For 8 films with (11-20) faces that contain carbon, the mean nearest-neighbour distance and surface energy were calculated with PET-OMat-S in UPET and are given in the table.

| crystal | crystal structure | film | mean nearest-neighbour distance (Å) | surface energy (J/m²) |
|---|---|---|---|---|
| Ge4SnC(11-20) | P3m1 | 7.7 Å | 2.280 | 0.29 |
| Ta2GaC(11-20) | P6_3/mmc | 6.2 Å | 2.244 | 2.46 |
| ZrHfC2(11-20) | R-3m | 9.9 Å | 2.221 | 3.15 |
| MgSnTeC(11-20) | R3m | 5.8 Å | 2.169 | 0.14 |
| TaW2C3(11-20) | P-6m2 | 7.3 Å | 2.118 | 3.31 |
| ZrTi2CN2(11-20) | P3m1 | 4.6 Å | 2.060 | 2.85 |
| TaSiC2(11-20) | R3m | 9.6 Å | 1.917 | 1.86 |
| SnC(11-20) | P3m1 | 7.1 Å | 1.905 | 0.86 |

No clear trend links the surface energy to the mean nearest-neighbour distance here. Among these crystals, the mean nearest-neighbour distance is largest for Ge4SnC(11-20) (2.280 Å) and smallest for SnC(11-20) (1.905 Å).